The band gaps of 12 crystals that contain oxygen were computed with PBE+D3 in VASP. The table collects the results. The crystal structures had been relaxed beforehand with r2SCAN. Unlike the other columns, the mean atomic mass comes from the formula, not from the calculations.

```
crystal           band gap (eV)  mean atomic mass (u)
Zn2Cd3Sn3O8 (C2)          0.784                    60
Au2O3 (Fdd2)              0.923                    88
In2Ge2O7 (Fd-3m)          1.469                    44
Li2SO4 (P2_1/c)           6.306                    16
Li2SeO4 (P2_1/c)          4.365                    22
LaClO (P4/nmm)            4.085                    63
GeO2 (P3_221)             3.522                    35
KAg2AsO4 (I-42m)          0.217                    49
Li4SeSO8 (P-1)            4.585                    19
Cd3Cu2Sn3O8 (C2)          0.414                    59
Mg2Cd3Sn3O8 (C2)          0.824                    54
Ca5ZnO6 (P-6m2)           2.360                    30
```

The largest band gap in the table is that of Li2SO4, 6.306 eV. The smallest is that of KAg2AsO4, 0.217 eV. In general, a higher mean atomic mass goes with a smaller band gap, with some exceptions. Au2O3 and KAg2AsO4 go against this tendency. The mean atomic mass of Au2O3 is higher (88 u against 49 u), yet its band gap is larger (0.923 eV against 0.217 eV). The 3 crystals that contain lithium have a mean band gap of 5.085 eV. The others have a mean of 1.622 eV.

The calculations say nothing about whether each of these crystals can be made. Some are known only on paper.